Results for point defects in crystals that contain antimony: maximum gap near the Fermi level and change in volume per atom

The following table holds calculated values of the maximum gap near the Fermi level and change in volume per atom for 8 point defects in crystals that contain antimony. The calculations were done with PBEsol in Quantum ESPRESSO 7.5.

| crystal | crystal structure | defect | max. gap near the Fermi level (eV) | change in volume (%) |
|---|---|---|---|---|
| Na3Sb | P6_3/mmc | Zn-doped, cell of 24 atoms | 0.28 | -0.92 |
| Ta3SbO10 | Pmm2 | 5% F | 0.93 | 1.75 |
| Al5In3Sb8 | Pm | Te-doped, cell of 32 atoms | 0.26 | 1.13 |
| Al3Sb2As | P3m1 | 12.5% Ge | 0.44 | -1.91 |
| Sr4Sb2O | I4/mmm | 25% Bi | 0.26 | -0.03 |
| AlInSbP | R3m | 25% Be | 0.24 | -3.70 |
| AlSb | Cmc2_1 | Pb-doped, +0.5% biaxial strain in the (11-20) plane, cell of 32 atoms | 0.38 | 1.14 |
| LiZn3SbO6 | R-3c | Pt-doped, cell of 44 atoms | 1.04 | 2.55 |

A tendency can be seen for the change in volume per atom to be larger where the maximum gap near the Fermi level is larger. An exception is seen with Al3Sb2As with 12.5% Ge and Te-doped Al5In3Sb8: Al3Sb2As with 12.5% Ge has the larger maximum gap near the Fermi level (0.44 eV against 0.26 eV), yet its change in volume per atom (-1.91 %) is smaller than that of Te-doped Al5In3Sb8 (1.13 %).